**The ionisation energy, band gap and electron affinity of sheets that contain molybdenum**

The table below lists the ionisation energy, band gap and electron affinity of 7 sheets that contain molybdenum. All values were calculated with PBE in VASP. Before these calculations, the crystal structures had been relaxed with a different method, LDA.

```json
[
  {"crystal": "WMoS4", "ionisation energy (eV)": 5.770, "band gap (eV)": 1.87, "electron affinity (eV)": 3.900},
  {"crystal": "Mo2SeS3", "ionisation energy (eV)": 5.697, "band gap (eV)": 1.81, "electron affinity (eV)": 3.882},
  {"crystal": "WMo3Se2S6", "ionisation energy (eV)": 5.645, "band gap (eV)": 1.81, "electron affinity (eV)": 3.832},
  {"crystal": "WMoSeS3", "ionisation energy (eV)": 5.586, "band gap (eV)": 1.79, "electron affinity (eV)": 3.791},
  {"crystal": "W3MoSe2S6", "ionisation energy (eV)": 5.531, "band gap (eV)": 1.83, "electron affinity (eV)": 3.697},
  {"crystal": "WMoSe3S", "ionisation energy (eV)": 5.293, "band gap (eV)": 1.69, "electron affinity (eV)": 3.599},
  {"crystal": "WMoSe4", "ionisation energy (eV)": 5.181, "band gap (eV)": 1.59, "electron affinity (eV)": 3.596}
]
```

There is a tendency here: a larger electron affinity usually goes along with a larger band gap. Mo2SeS3 and W3MoSe2S6 go against this. With 3.882 eV, Mo2SeS3 has the larger electron affinity (for W3MoSe2S6 it is 3.697 eV), but the band gap of Mo2SeS3, 1.81 eV, is smaller than that of W3MoSe2S6, 1.83 eV. Of all the crystals in the table, WMoS4 has the largest band gap, 1.87 eV, and WMoSe4 has the smallest, 1.59 eV.